## Films with (11-20) faces: calculated surface energy and density of states near the Fermi level

The table lists the surface energy and density of states near the Fermi level of 6 films with (11-20) faces, calculated with PBEsol in GPAW 26.7.0.

```
crystal        crystal structure   film  surface energy (J/m²)  DOS within 0.2 eV of the Fermi level (states/eV per atom)
TiWC(11-20)                 P3m1  6.0 Å                  3.653                                                        0.9
TiS(11-20)               WC type  8.1 Å                  1.968                                                        0.9
CoCuSn(11-20)           P6_3/mmc  8.5 Å                  1.089                                                        1.1
Na3N(11-20)               P6/mmm  8.9 Å                  0.290                                                        0.3
HfWCN(11-20)                P3m1  5.9 Å                  3.051                                                        0.5
AlInCO(11-20)               P3m1  8.5 Å                  1.169                                                        0.2
```

The surface energy ranges from 0.290 J/m² for Na3N(11-20) to 3.653 J/m² for TiWC(11-20). For these crystals, the density of states near the Fermi level and the surface energy appear unrelated. Of the crystals in the table, 3 contain carbon. Their mean surface energy is 2.624 J/m², while the others average 1.116 J/m².